## Calculated density of states near the Fermi level and surface energy, films that contain antimony

We calculate density of states near the Fermi level and surface energy for 12 films that contain antimony with PBEsol, running VASP 6.6.1, and list the results below.

```
crystal         crystal structure    film  DOS within 0.2 eV of the Fermi level (states/eV per atom)  surface energy (J/m²)
AlSb(010)                      Cm   9.6 Å                                                        0.2                  0.399
NbSbF(11-20)                  R3m   6.1 Å                                                        0.4                  0.316
In2Ni3Sb2(001)               C2/m   9.9 Å                                                        0.5                  0.792
CrSb(10-10)             NiAs type   6.8 Å                                                        0.6                  1.194
SnSb(001)               rock salt   9.1 Å                                                        0.6                  0.397
Ni2SbAs(11-20)              P-6m2   9.4 Å                                                        0.6                  1.114
MnSb(11-20)             NiAs type   6.0 Å                                                        0.7                  1.231
TiGeSb(100)                P4/nmm   9.2 Å                                                        0.7                  1.479
Y2AlRe2Sb(010)               Amm2   6.3 Å                                                        0.7                  1.870
VSb2(101)                  I4/mcm  10.5 Å                                                        0.8                  0.877
Ni3Sb(100)                   Pmmn   8.4 Å                                                        0.9                  1.450
FeSb(10-10)             NiAs type  10.3 Å                                                        1.2                  1.403
```

The surface energy and the density of states near the Fermi level tend to rise together here: a higher surface energy usually comes with a higher density of states near the Fermi level. Compare Y2AlRe2Sb(010) with FeSb(10-10): the surface energy of Y2AlRe2Sb(010) is higher (1.870 J/m² against 1.403 J/m²), and still its density of states near the Fermi level is lower, at 0.7 states/eV per atom against 1.2 states/eV per atom.

One more counterexample comes from In2Ni3Sb2(001) and SnSb(001). For surface energy, we get 0.792 J/m² for In2Ni3Sb2(001) and 0.397 J/m² for SnSb(001). For density of states near the Fermi level, we get 0.5 states/eV per atom for In2Ni3Sb2(001) and 0.6 states/eV per atom for SnSb(001). So In2Ni3Sb2(001) has the higher surface energy but the lower density of states near the Fermi level. The density of states near the Fermi level spans from 0.2 states/eV per atom for AlSb(010) to 1.2 states/eV per atom for FeSb(10-10).